For 17 crystals that contain aluminium, the band gaps were calculated with GLLB-SC in GPAW. The values are given below. Relaxation of the structures had been done with r2SCAN in advance. The mean atomic mass requires no calculation beyond the formula.

| crystal | structure | band gap (eV) | mean atomic mass (u) |
|---|---|---|---|
| YAl3O6 | C2/m | 8.1 | 26.6 |
| Al3In2BN6 | Cm | 2.8 | 33.8 |
| Al2GaInN4 | Amm2 | 3.0 | 36.8 |
| GaAlP2 | R3m | 2.6 | 39.7 |
| Al2AsP | P-4m2 | 2.5 | 40.0 |
| AlAgO2 | R-3m | 2.6 | 41.7 |
| Al2InP3 | Pmm2 | 2.6 | 43.6 |
| Al3GaAs2P2 | Pm | 2.5 | 45.3 |
| AlAs | wurtzite | 2.9 | 51.0 |
| Al2SbP | R3m | 1.2 | 51.7 |
| Al5GaAs6 | Cm | 2.5 | 54.5 |
| AlGa3As2P2 | Cm | 2.1 | 56.0 |
| GaAl3As4 | P-43m | 1.9 | 56.3 |
| Al2SbAs | P3m1 | 1.1 | 62.7 |
| AlIn2As3 | Imm2 | 1.0 | 80.2 |
| AlInHgTe2S2 | C2 | 1.6 | 94.5 |
| InAlSb2 | R3m | 1.0 | 96.3 |

Averaged over the 3 crystals that contain antimony, the band gap is 1.1 eV. Over the remaining crystals it is 2.8 eV. As a rule, the band gap falls as the mean atomic mass rises in this table. Against the tendency, the band gap of AlAs is larger than that of Al2AsP (2.9 eV against 2.5 eV), although AlAs has the higher mean atomic mass (51.0 u against 40.0 u). The tendency is also not followed by AlGa3As2P2 when compared with Al2SbP. Although a higher mean atomic mass is recorded for AlGa3As2P2 (56.0 u, against 51.7 u for Al2SbP), its band gap of 2.1 eV is larger than that of Al2SbP, which is 1.2 eV.